Listed below are the minimum direct gap and volume per atom of 13 crystals that contain aluminium, as calculated with vdW-DF in SIESTA. The mean atomic mass in the table is not a calculated result. It follows directly from the formula.

| crystal | structure | minimum direct gap (eV) | volume per atom (Å³) | mean atomic mass (u) |
|---|---|---|---|---|
| AlB5N6 | Amm2 | 3.24 | 10.453 | 13.76 |
| AlBN2 | P3m1 | 5.10 | 8.536 | 16.45 |
| AlBN2 | Cmm2 | 2.69 | 12.372 | 16.45 |
| MgAl2O4 | Imma | 4.57 | 9.806 | 20.32 |
| Al2O3 | R-3c | 5.88 | 8.956 | 20.39 |
| Al2O3 | R-3 | 5.68 | 9.405 | 20.39 |
| Al2O3 | C2/m | 4.86 | 9.856 | 20.39 |
| Al4C3 | R-3m | 2.22 | 11.966 | 20.57 |
| ScAlO3 | cubic perovskite | 2.21 | 9.951 | 23.99 |
| Sc3AlGaN5 | Cm | 1.61 | 10.981 | 30.16 |
| NbAlO4 | P-4m2 | 2.04 | 10.425 | 30.65 |
| LaAlO3 | I4/mcm | 3.75 | 11.512 | 42.78 |
| AlGaIn2P4 | Fmm2 | 1.03 | 24.753 | 56.28 |

Crystals with a larger volume per atom mostly have a smaller minimum direct gap. An exception: LaAlO3 has a volume per atom of 11.512 Å³ and ScAlO3 one of 9.951 Å³, so the volume per atom of LaAlO3 is larger. Even so, the minimum direct gap of LaAlO3 (3.75 eV) is larger than that of ScAlO3 (2.21 eV). Among the entries, 7 crystals contain oxygen. Their minimum direct gap averages 4.14 eV, and that of the other crystals 2.65 eV. Al2O3 (R-3c) has the largest minimum direct gap of all entries (5.88 eV), while AlGaIn2P4 has the smallest (1.03 eV). Although Al2O3 (C2/m) and ScAlO3 are close in volume per atom, at 9.856 Å³ and 9.951 Å³, their minimum direct gap is quite different (4.86 eV and 2.21 eV).